### Notes on films that contain iridium: surface energy, mean nearest-neighbour distance and work function

We consider 6 films that contain iridium. Their surface energy, mean nearest-neighbour distance and work function were computed in VASP at the PBEsol level and are listed below.

```
crystal        crystal structure    film  surface energy (J/m²)  mean nearest-neighbour distance (Å)  work function (eV)
Zr2Ir(101)                I4/mcm  10.6 Å                  1.983                               2.6748               3.818
Al3Cu2Ir(100)               Cmmm   6.3 Å                  1.420                               2.5403               4.654
PtIrGe2(100)              Pmn2_1   5.5 Å                  1.719                               2.4435               4.781
Al2CuIr(110)              P4/mmm  12.6 Å                  1.608                               2.5280               4.843
NiIrSiGe(110)               Pmm2   9.1 Å                  1.169                               2.3771               4.883
Ir3Mo(111)            Cu3Au type   6.7 Å                  2.680                               2.6580               5.412
```

A trend is visible. Crystals with a larger mean nearest-neighbour distance mostly show a higher surface energy. Compare Al3Cu2Ir(100) and PtIrGe2(100). The mean nearest-neighbour distance of Al3Cu2Ir(100) is larger, at 2.5403 Å against 2.4435 Å. Yet its surface energy is lower: 1.420 J/m² against 1.719 J/m². Among these crystals, the surface energy of Ir3Mo(111) is highest, namely 2.680 J/m². That of NiIrSiGe(110) is lowest, namely 1.169 J/m².